Substitution energy and density of states near the Fermi level of arsenic-doped crystals that contain silicon

The table below gathers 10 arsenic-doped crystals that contain silicon and gives their substitution energy and density of states near the Fermi level, all calculated with r2SCAN in the unnamed plane-wave code.

\begin{tabular}{lrrrr}
\hline
crystal & crystal structure & defect & substitution energy (eV) & DOS within 0.4 eV of the Fermi level (states/eV per atom) \\
\hline
Si5C & C2/m & As-doped, cell of 36 atoms & -0.785 & 0.1 \\
Zr5Si3 & P6\_3/mcm & As-doped, cell of 32 atoms & -0.737 & 0.5 \\
Ti6SiGe2 & P-62m & As-doped, cell of 54 atoms & -0.721 & 0.6 \\
Hf3Si2 & P4/mbm & As-doped, cell of 30 atoms & -0.402 & 0.6 \\
Sr3LaSi8 & R32 & As-doped, cell of 24 atoms & -0.305 & 0.3 \\
HfTi3Si8 & C222 & As-doped, cell of 36 atoms & -0.115 & 0.3 \\
SiSn & Cm & As-doped, cell of 32 atoms & -0.003 & 0.2 \\
ZrTi3Si8 & Amm2 & As-doped, cell of 36 atoms & 0.303 & 0.3 \\
Hf2Ni2Si3 & Cmcm & As-doped, cell of 28 atoms & 0.803 & 0.4 \\
Co3NiSi8 & Pmmm & As-doped, cell of 24 atoms & 0.862 & 0.2 \\
\hline
\end{tabular}

The density of states near the Fermi level and the substitution energy show no clear connection in this table.